The table lists formation energy and band gap for 9 crystals that contain strontium, calculated with HSE06 in the unnamed code. Mean atomic masses are taken from the formulas, not from the calculations.

| crystal | structure | formation energy (eV/atom) | band gap (eV) | mean atomic mass (u) |
|---|---|---|---|---|
| SrCa3Nb2O9 | P-3m1 | -2.87 | 4.5 | 35.84 |
| SrNiO3 | P6_3mc | -1.73 | 3.2 | 38.86 |
| Sr2Ti2O5 | P4/mmm | -2.99 | 0.0 | 39.00 |
| BaSrCuO3 | Pmmn | -2.00 | 0.0 | 56.08 |
| SrCd2O3 | Cmmm | -1.41 | 0.9 | 60.07 |
| SrTaO3 | cubic perovskite | -2.91 | 0.0 | 63.31 |
| SrCuAgGe2 | I-4m2 | -0.33 | 0.0 | 80.86 |
| SrAgGe3 | I4mm | -0.25 | 0.0 | 82.68 |
| SrIrAs | P6_3/mmc | -0.74 | 0.0 | 118.25 |

- Where the mean atomic mass is higher, the formation energy is mostly higher as well.
- One exception is SrTaO3 compared with SrNiO3: its mean atomic mass is higher (63.31 u against 38.86 u), but its formation energy is lower (-2.91 eV/atom against -1.73 eV/atom).
- The formation energy is highest for SrAgGe3, at -0.25 eV/atom, and lowest for Sr2Ti2O5, at -2.99 eV/atom.